This table gives the band gaps of 9 crystals that contain indium as calculated with RPBE in GPAW 26.7.0. Lattice and atomic positions were taken from an earlier relaxation carried out with PBEsol. Unlike the other columns, the mean atomic mass needs no calculation. It is fixed by the chemical formula. These results say nothing about whether every crystal listed can be made. Some are known only from calculations.

```
crystal     structure  mean atomic mass (u)  band gap (eV)
GaIn2As3         P3m1                    87          0.000
GaIn2Sb3           Cc                   111          0.000
In6SbAs5         P3m1                    99          0.000
AlGaIn2Sb4      P-42m                   102          0.210
InAlSb2         P-4m2                    96          0.639
Al2InN3          P3m1                    35          1.201
AlInAsP          Pmm2                    62          1.228
Sc2InN3          P3m1                    41          1.772
In2SiGeO7          Cm                    40          2.737
```

Splitting the table into the 3 crystals that contain gallium and the rest gives mean band gap values of 0.070 eV and 1.263 eV. In most pairs of crystals, the one with the higher mean atomic mass has the smaller band gap. The mean atomic mass of AlGaIn2Sb4 is higher than that of GaIn2As3, 102 u compared with 87 u, and still its band gap is larger: 0.210 eV for AlGaIn2Sb4, 0.000 eV for GaIn2As3.